**Formation energy, band gap and volume per atom of crystals that contain caesium**

This section looks at 15 crystals that contain caesium. For each of them, the formation energy, band gap and volume per atom were calculated with PBEsol, using Quantum ESPRESSO.

```
crystal        structure  formation energy (eV/atom)  band gap (eV)  volume per atom (Å³)
Cs6I4O              R-3c                     -1.5703           2.13                  48.1
CsRbSnI6           F-43m                     -1.1034           0.00                  42.2
Cs4ZnCl6           Im-3m                     -1.7740           3.93                  40.1
CsS3Cl               R3m                     -0.4063           1.70                  38.9
Cs2PbI3Cl3           R3m                     -1.2149           0.00                  38.8
CsK3Ti2Ag4Te8       Amm2                     -0.6698           0.82                  32.3
Cs2Pt3Se4           Fmmm                     -0.6935           1.20                  28.5
CsTlP2S6            Imm2                     -0.5331           1.65                  26.8
CsVCl3          P6_3/mmc                     -1.6014           0.00                  25.7
CsRbPt3S4           Fmm2                     -0.7648           1.45                  25.4
CsNiCl3         P6_3/mmc                     -1.2615           0.87                  25.4
CsAsO2              Pbcm                     -1.5123           3.73                  22.1
CsRbW4N12          F-43m                      0.4587           0.00                  16.7
CsRbNaScF6        P4/nmm                     -3.3379           7.12                  16.4
CsNb2SbO7         P4/mmm                     -2.2038           1.49                  15.2
```

The volume per atom ranges from 15.2 Å³ for CsNb2SbO7 up to 48.1 Å³ for Cs6I4O. In this table, there is no clear relation between the formation energy and the volume per atom. The 3 crystals that contain iodine have a mean volume per atom of 43.0 Å³, while the others have a mean volume per atom of 26.1 Å³.